## Calculated values of formation energy and volume per atom across crystals of 5 elements

What follows is a table of formation energy and volume per atom for 19 crystals of 5 elements, computed with VASP 6.6.1 at the r2SCAN level. The mean atomic mass listed here follows from the formula and is therefore independent of the calculations.

```
crystal        structure  mean atomic mass (u)  formation energy (eV/atom)  volume per atom (Å³)
Ga3In2SbAs3N3       P31m                  68.9                       -0.05                19.326
TaWMo2Si4Ge4        Imm2                  80.0                       -0.19                14.490
CdHg3TeSeS2         Amm2                 123.1                       -0.30                29.142
CdAg2SnSe2S2        Ama2                  83.6                       -0.33                26.620
AlGa2InSb2As2         Cm                  84.3                       -0.33                27.244
CdAg2SnSe2S2        Aem2                  83.6                       -0.34                26.537
TiRuMo2CN           Imm2                  61.1                       -0.36                11.928
ZrTi2NbSi6Ge2         C2                  49.5                       -0.47                15.221
Ti2Ta2NbVSi12         C2                  52.1                       -0.49                14.002
TiCu4GeSe3S3          Cm                  59.0                       -0.58                19.881
NaIn2CuTe2Se2         C2                  91.2                       -0.63                30.338
Zn3CdTeSe2S         Pmm2                  78.3                       -0.76                24.734
CaCdH2Cl2O2         P3m1                  32.2                       -1.81                15.478
BaCaSn4Pb2O12     P4/mmm                  62.9                       -2.00                13.590
K2Sc2TeSO2          Pmm2                  45.0                       -2.08                25.836
HfSiGeSnO8         I-4m2                  43.8                       -2.40                11.128
BaNaZrBiO6        P4/nmm                  55.7                       -2.45                14.497
HfSiGeSnO8           I-4                  43.8                       -2.59                 9.999
LiLaHfTiO6         F-43m                  46.8                       -3.38                12.471
```

A larger volume per atom mostly goes together with a higher mean atomic mass in this set, with some exceptions. One departure from this trend is CaCdH2Cl2O2: its volume per atom of 15.478 Å³ is larger than that of TiRuMo2CN (11.928 Å³), yet its mean atomic mass, 32.2 u, is lower than the 61.1 u of TiRuMo2CN. A further exception is K2Sc2TeSO2, which has a larger volume per atom than TaWMo2Si4Ge4 (25.836 Å³ against 14.490 Å³), yet its mean atomic mass, at 45.0 u, is lower than that of TaWMo2Si4Ge4, which is 80.0 u. For the 4 crystals that contain tellurium, the mean volume per atom comes to 27.512 Å³, against 16.827 Å³ for the other entries.